## Shortest interatomic distance, band gap and width of the top valence band of crystals that contain calcium

The table lists shortest interatomic distance, band gap and width of the top valence band for 6 crystals that contain calcium. All values were calculated with r2SCAN in the unnamed plane-wave code.

| crystal | structure | shortest distance (Å) | band gap (eV) | top valence band width (eV) |
|---|---|---|---|---|
| CaO | rock salt | 2.397 | 4.2 | 1.19 |
| CaF2 | fluorite | 2.355 | 8.0 | 0.85 |
| CaHBr | P4/nmm | 2.313 | 4.6 | 1.01 |
| CaO | zinc blende | 2.257 | 3.8 | 0.62 |
| CaTiO3 | cubic perovskite | 1.926 | 2.3 | 1.09 |
| CaAlSiH | P3m1 | 1.733 | 0.6 | 2.03 |

- CaO (rock salt) and CaAlSiH mark the two ends of the range in shortest interatomic distance, with 2.397 Å and 1.733 Å.
- Crystals with a larger shortest interatomic distance mostly have a larger band gap as well.
- Compare CaO (rock salt) with CaF2. CaO (rock salt) has the larger shortest interatomic distance, 2.397 Å against 2.355 Å, and still its band gap of 4.2 eV is smaller than the 8.0 eV of CaF2.